# Table of minimum direct gap, electron affinity and ionisation energy for films that contain arsenic

The table lists the minimum direct gap, electron affinity and ionisation energy of 9 films that contain arsenic, calculated with PBE+D3(BJ) in VASP 6.6.1. The crystal structures used here had been relaxed beforehand with PBE.

```
crystal	crystal structure	film	minimum direct gap (eV)	electron affinity (eV)	ionisation energy (eV)
Ga3Sb2As(010)	Imm2	12.9 Å	0.33	4.23	4.55
AlAs(10-10)	wurtzite	10.5 Å	1.66	3.77	5.34
GaAlAs2(11-20)	R3m	10.2 Å	1.03	4.29	5.13
Ga4InAs5(100)	Imm2	8.3 Å	1.04	3.91	4.95
Li3As(110)	Fm-3m	6.5 Å	0.71	3.45	4.16
Al2GaAs3(100)	Imm2	6.1 Å	0.73	4.90	5.24
GaAs(110)	zinc blende	10.2 Å	0.90	4.07	4.92
AlGa2Sb2As(010)	Imm2	8.6 Å	0.78	3.91	4.66
Al4InAs2P3(010)	Cm	8.0 Å	1.51	4.15	5.48
```

- For most crystals in the table, a higher ionisation energy is accompanied by a larger minimum direct gap.
- One deviation is found for Al2GaAs3(100) and Ga4InAs5(100). The ionisation energy is 5.24 eV for Al2GaAs3(100) and 4.95 eV for Ga4InAs5(100), while the minimum direct gap is 0.73 eV and 1.04 eV, so the minimum direct gap of Al2GaAs3(100) is smaller despite its higher ionisation energy.
- The ionisation energy ranges from 4.16 eV for Li3As(110) to 5.48 eV for Al4InAs2P3(010).